Mean nearest-neighbour distance and minimum optical phonon frequency calculated for crystals that contain rubidium

The mean nearest-neighbour distance and minimum optical phonon frequency of 20 crystals that contain rubidium, calculated at the MACE-MPA-0 level with MACE, are listed in the table. Mean atomic masses were obtained from the formulae rather than from the calculations.

```
crystal     structure  mean nearest-neighbour distance (Å)  mean atomic mass (u)  min. optical phonon at Γ (cm⁻¹)
RbHgSe           Cmcm                                 3.13                121.68                           −90.92
RbAu3O2         P-3m1                                 2.36                118.06                            36.68
RbAgIBr           R3m                                 3.14                100.04                            19.03
RbInSe           Cmcm                                 3.31                 93.09                           −57.65
RbIrS2           R-3m                                 2.60                 85.45                           −42.93
RbSe3Br           R3m                                 2.75                 80.46                           −35.97
Rb2PbO3          Cmcm                                 2.36                 71.02                           −46.57
Rb5ICl4        P4/mmm                                 3.37                 69.60                           −56.25
Rb4AuRhC4       P-3m1                                 2.17                 68.98                            40.90
Rb2MnAuCl6      P-3m1                                 2.75                 63.55                           −79.03
RbCaInP2        P-4m2                                 2.89                 60.46                            30.79
RbTiSeO          Pmm2                                 2.33                 57.08                            45.52
RbLi2Sb       Heusler                                 3.19                 55.28                            92.95
RbLiTa2O6         R32                                 2.13                 55.03                          −202.73
Rb2Li2Br2O     I4/mmm                                 2.63                 51.52                          −205.18
RbLaZr2O6        Amm2                                 2.21                 50.28                           −36.26
RbTiCuN2        P-4m2                                 2.21                 44.98                            49.42
RbScFeN2        P-4m2                                 2.30                 42.86                            39.23
RbScTi2O6       I-42m                                 2.07                 32.22                          −219.61
RbLi6BiO6        R-3m                                 2.09                 30.86                            80.07
```

The minimum optical phonon frequencies are not ordered in any evident manner by the mean atomic masses. The highest minimum optical phonon frequency is found for RbLi2Sb (92.95 cm⁻¹), the lowest for RbScTi2O6 (−219.61 cm⁻¹).

A negative frequency in the table is to be read as an imaginary one, and it signifies that the structure is unstable in this form.